Density of states near the Fermi level and Fermi velocity for a set of crystals that contain phosphorus

Below are calculated density of states near the Fermi level and Fermi velocity for 7 crystals that contain phosphorus. The calculations used MS2 and ran in GPAW 26.7.0. The crystal structures were relaxed beforehand with a different method, PBEsol. No calculation went into the mean atomic mass. The formula determines it.

\begin{tabular}{lrrr}
\hline
crystal & DOS within 0.2 eV of the Fermi level (states/eV per atom) & mean Fermi velocity (×10⁵ m/s) & mean atomic mass (u) \\
\hline
AlP (WC type) & 0.281 & 11.9 & 29 \\
MoP (WC type) & 0.373 & 6.4 & 63 \\
Ni2AsP (P-6m2) & 0.396 & 6.2 & 56 \\
WP (I4\_1md) & 0.518 & 4.9 & 107 \\
ZnSiP2 (P3m1) & 0.153 & 3.3 & 39 \\
Ba2P (R-3m) & 0.526 & 3.5 & 102 \\
In2AsP (R-3m) & 0.505 & 6.8 & 84 \\
\hline
\end{tabular}

As a rule, the density of states near the Fermi level goes up with the mean atomic mass. It is a tendency, not a law. Not every crystal fits. MoP has a higher mean atomic mass than Ni2AsP, 63 u against 56 u. Yet its density of states near the Fermi level is lower, 0.373 states/eV per atom against 0.396 states/eV per atom.